# A table of degree of spin polarisation near the Fermi level and maximum atomic spin moment for crystals of two elements

For 9 crystals of two elements, we calculate the degree of spin polarisation near the Fermi level and maximum atomic spin moment with LDA, running the calculations in VASP, and collect the results in the table below. The atomic positions and cell shapes are relaxed beforehand with PBEsol. We take the mean atomic mass straight from each formula rather than from the calculations.

```
crystal,structure,degree of spin polarisation (%),mean atomic mass (u),max. spin moment of an atom (μB)
Co3Si2,P-6m2,19.67,47,0.35
Fe4Ni3,C2/m,25.60,57,2.35
Fe2O3,R-3c,97.44,32,0.93
Al2Co,CdI2 type,0.39,38,0.28
MnGe,P2_13,16.54,64,1.12
Fe4N,Pm-3m,11.17,47,2.89
FeCo,R-3m,15.94,57,1.75
Co7Ru,P4/mmm,21.36,64,1.56
MnSn2,I4/mcm,30.19,97,1.99
```

In these crystals, the mean atomic mass does not follow the degree of spin polarisation near the Fermi level in any clear way. No crystal here has a degree of spin polarisation near the Fermi level above that of Fe2O3, 97.44 %, and none falls below that of Al2Co, 0.39 %.